Listed below are 16 crystals that contain platinum with their density of states near the Fermi level, Fermi velocity and maximum atomic spin moment, calculated in VASP at the SCAN level. The crystal structures were relaxed beforehand with PBEsol. The mean atomic mass requires no calculation. It is fixed by the formula.

```
crystal   structure  DOS within 0.2 eV of the Fermi level (states/eV per atom)  mean atomic mass (u)  mean Fermi velocity (×10⁵ m/s)  max. spin moment of an atom (μB)
MnAgPtGe      F-43m                                                      0.322                   108                             7.1                              4.09
FePt      CsCl type                                                      1.027                   125                             3.9                              3.25
Fe2PtRu      P4/mmm                                                      1.229                   102                             2.6                              3.22
FeCoNiPt       Pmmm                                                      0.436                    92                             5.0                              3.16
FeCoPt2        R-3m                                                      0.817                   126                             4.1                              3.08
FePt        WC type                                                      0.827                   125                             4.0                              3.06
CoNiPt2       I-4m2                                                      0.850                   127                             3.1                              2.08
CoNiPt2        R-3m                                                      0.976                   127                             4.0                              2.04
CoCuPt         P3m1                                                      0.767                   106                             4.2                              2.04
CoPt           R-3m                                                      0.790                   127                             4.6                              2.01
Co2NiPt        Cmmm                                                      0.708                    93                             4.2                              2.01
Co2NiPt        C2/m                                                      0.844                    93                             3.6                              1.99
CoCu2Pt        P4mm                                                      0.520                    95                             4.4                              1.98
NiPt           R-3m                                                      0.386                   127                             7.5                              1.06
Al2CoPt      P4/mmm                                                      0.296                    77                             7.6                              0.97
Ni3Pt          R-3m                                                      1.135                    93                             3.4                              0.83
```

Within this table, knowing the mean atomic mass of a crystal does not indicate its maximum atomic spin moment. A mean maximum atomic spin moment of 3.15 μB is found for the 5 crystals that contain iron, compared with 1.92 μB for the rest.